## Crystals of three elements: formation energy, Fermi velocity and density of states near the Fermi level

Calculated values of formation energy, Fermi velocity and density of states near the Fermi level follow for 13 crystals of three elements. Method: PBEsol. Program: Quantum ESPRESSO 7.5. Note on the mass column: it is taken from the formula and was not calculated.

\begin{tabular}{lrrrrr}
\hline
crystal & structure & formation energy (eV/atom) & mean atomic mass (u) & mean Fermi velocity (×10⁵ m/s) & DOS within 0.2 eV of the Fermi level (states/eV per atom) \\
\hline
ZrNbN2 & R-3m & -1.602 & 53.04 & 8.478 & 0.358 \\
TiPtSi2 & Pmmm & -0.661 & 74.78 & 4.491 & 0.542 \\
Zr2CuPt & P4/mmm & -0.551 & 110.27 & 3.764 & 0.897 \\
ScNbGa2 & P4/mmm & -0.442 & 69.33 & 2.977 & 0.682 \\
Cu2PF & P-4m2 & -0.430 & 44.27 & 6.665 & 0.254 \\
TiZn2Pd & Heusler & -0.406 & 71.26 & 3.147 & 0.502 \\
HfTaSi2 & R-3m & -0.356 & 103.90 & 4.752 & 0.539 \\
NiSiGe & half-Heusler & -0.290 & 53.14 & 7.568 & 0.327 \\
TiRu2Mo & P4/mmm & -0.269 & 86.49 & 4.395 & 0.746 \\
GaAgTe2 & R-3m & -0.129 & 108.20 & 7.286 & 0.514 \\
AlIr2W & Heusler & -0.106 & 148.82 & 2.658 & 1.355 \\
Hg2TeS & R-3m & -0.030 & 140.21 & 6.131 & 0.530 \\
LiZr2Hf & Pmm2 & 0.248 & 91.97 & 2.462 & 1.219 \\
\hline
\end{tabular}

Sorting by Fermi velocity roughly reverses the order by density of states near the Fermi level. A higher Fermi velocity mostly means a lower density of states near the Fermi level. An exception: TiPtSi2 has a higher Fermi velocity than TiZn2Pd (4.491 ×10⁵ m/s, 3.147 ×10⁵ m/s), but a higher density of states near the Fermi level (0.542 states/eV per atom, 0.502 states/eV per atom). ZrNbN2 has the highest Fermi velocity in the table, at 8.478 ×10⁵ m/s. LiZr2Hf has the lowest, at 2.462 ×10⁵ m/s.